In this exercise we look at 11 films with (0001) faces. Their density of states near the Fermi level and work function were calculated with PBEsol, using Quantum ESPRESSO, and are listed in the table. The crystal structures were relaxed beforehand with PBE, a different method from the one used for these values.

```
crystal          crystal structure                              film  DOS within 0.2 eV of the Fermi level (states/eV per atom)  work function (eV)
Sn3H(0001)                       –  12 Å, H-capped, H at the surface                                                       0.03                4.52
Ag(0001)                      R-3m                            21.8 Å                                                       0.31                4.58
Tl(0001)                       hcp                            13.9 Å                                                       0.53                3.57
Ru(0001)                       hcp                            17.2 Å                                                       1.01                5.10
Mg3Mn3Ir2(0001)                  –            8 Å, Mg at the surface                                                       1.01                4.23
Ti2O3(0001)                   R-3c                             9.3 Å                                                       1.04                3.18
FeCo2(0001)                  P-3m1                            18.5 Å                                                       1.19                5.10
Cs(0001)                       hcp                            17.6 Å                                                       1.25                2.09
Ir2Ru(0001)              CdI2 type                             6.7 Å                                                       1.31                5.32
Ti(0001)                    P6/mmm                             4.7 Å                                                       1.75                4.05
Pd(0001)                       hcp                            13.9 Å                                                       2.41                5.42
```

Pd(0001) has the highest density of states near the Fermi level in the table, 2.41 states/eV per atom, and Sn3H(0001) the lowest, 0.03 states/eV per atom. The work function and the density of states near the Fermi level show no clear relation in this table. Although Ir2Ru(0001) and Pd(0001) match closely in work function, at 5.32 eV and 5.42 eV, their density of states near the Fermi level is clearly different, 1.31 states/eV per atom against 2.41 states/eV per atom.